Exercise: comparing substitution energy and distance to the site's neighbours across bromine-doped crystals that contain sulfur

Using PBE+D3(BJ) as implemented in GPAW 26.7.0, the substitution energy and distance to the site's neighbours were calculated for 11 bromine-doped crystals that contain sulfur. The results are shown below.

```
crystal    crystal structure                      defect  substitution energy (eV)  mean distance to neighbours (Å)
Mo2TeSe2S               P3m1  Br-doped, cell of 24 atoms                       0.7                            2.602
W2TeS3                  P3m1  Br-doped, cell of 24 atoms                       1.8                            2.651
Ga4TeSe2S               P3m1  Br-doped, cell of 32 atoms                       0.8                            2.718
HfSeS                   P3m1  Br-doped, cell of 27 atoms                      −0.3                            2.786
Hf4TeSe6S                 Pm  Br-doped, cell of 24 atoms                      −0.2                            2.788
Ga2SeS                 P-6m2  Br-doped, cell of 32 atoms                       0.8                            2.683
SnSeS                   P3m1  Br-doped, cell of 27 atoms                      −0.1                            2.893
ZrSnSe3S                P3m1  Br-doped, cell of 24 atoms                       0.1                            2.816
ZrHfSeS3                P3m1  Br-doped, cell of 24 atoms                       0.3                            2.778
WMoTeS3                P-6m2  Br-doped, cell of 36 atoms                       1.9                            2.643
NbWS4                  P-6m2  Br-doped, cell of 24 atoms                       1.0                            2.646
```

Of the crystals in the table, Br-doped SnSeS has the largest distance to the site's neighbours, 2.893 Å, and Br-doped Mo2TeSe2S the smallest, 2.602 Å. On the whole, the distance to the site's neighbours decreases as the substitution energy increases.

A case that runs against it is Br-doped W2TeS3, whose substitution energy of 1.8 eV exceeds the 0.7 eV of Br-doped Mo2TeSe2S, while its distance to the site's neighbours of 2.651 Å is larger than the value for Br-doped Mo2TeSe2S, 2.602 Å. We see the same departure from the trend for Br-doped SnSeS and Br-doped HfSeS. Although Br-doped SnSeS has a higher substitution energy than Br-doped HfSeS (−0.1 eV versus −0.3 eV), its distance to the site's neighbours (2.893 Å) is larger than that of Br-doped HfSeS (2.786 Å). Splitting the table helps: the 8 crystals that contain selenium average 2.758 Å in distance to the site's neighbours, while the others average 2.647 Å.